# Table of change in volume per atom and distance to the site's neighbours for point defects in crystals that contain aluminium

Table lists 10 point defects in crystals that contain aluminium with change in volume per atom and distance to the site's neighbours, calculated with PBEsol in VASP.

| crystal | crystal structure | defect | change in volume (%) | mean distance to neighbours (Å) |
|---|---|---|---|---|
| Al3Ga2In3N8 | P3m1 | Si-doped, cell of 48 atoms | -0.43 | 1.8000 |
| Al4Co2CuIr | R-3m | Ag-doped, cell of 32 atoms | 1.41 | 2.5899 |
| AlCo | CsCl type | 6.25% Ni | 0.35 | 2.4609 |
| Al2SbAs | F-43m | 25% Si | -0.36 | 2.4462 |
| MgAl2C2 | P-3m1 | 25% P | 13.69 | 2.3978 |
| AlN | wurtzite | 25% O | 3.18 | 1.9881 |
| Al3Co2 | C2/m | 25% Fe | -0.09 | 2.5811 |
| ScAl2N3 | Cm | 16.7% C | 3.00 | 2.0688 |
| AlGaIn2O6 | P-6m2 | 16.7% P | 15.76 | 2.0585 |
| Ti4AlN3 | P6_3/mmc | 16.7% Cl | 7.31 | 2.6599 |

In this set, distance to the site's neighbours does not follow change in volume per atom in any clear way.